Below are 9 crystals of two elements with their product of resistivity and mean free path, Drude plasma energy, electron mean free path at 300 K and mean nearest-neighbour distance. The values were calculated with r2SCAN, using the unnamed code.

```
crystal	resistivity × mean free path (×10⁻¹⁶ Ω m²)	Drude plasma energy (eV)	electron mean free path at 300 K (nm)	mean nearest-neighbour distance (Å)
ScAl3 (Cu3Au type)	13.2	5.9	23	2.89
WMo (Fd-3m)	8.3	7.5	15	2.74
Al3Ag (Pmmm)	7.6	9.5	15	2.81
InAu5 (R32)	10.7	7.6	11	2.91
PdRu (P4/nmm)	5.3	7.3	7	2.64
Nb2Mo (P-3m1)	5.5	8.2	7	2.78
ZrB (rock salt)	7.2	7.0	7	2.46
CuW (P4/mmm)	6.1	7.2	5	2.65
PtRu2 (P-62m)	6.1	5.7	3	2.68
```

In most cases, the crystal with the larger product of resistivity and mean free path also has the larger mean nearest-neighbour distance. An exception is ZrB: its product of resistivity and mean free path is larger than that of Nb2Mo (7.2 ×10⁻¹⁶ Ω m² against 5.5 ×10⁻¹⁶ Ω m²), yet its mean nearest-neighbour distance is smaller (2.46 Å against 2.78 Å). The mean nearest-neighbour distance is largest for InAu5 (2.91 Å) and smallest for ZrB (2.46 Å).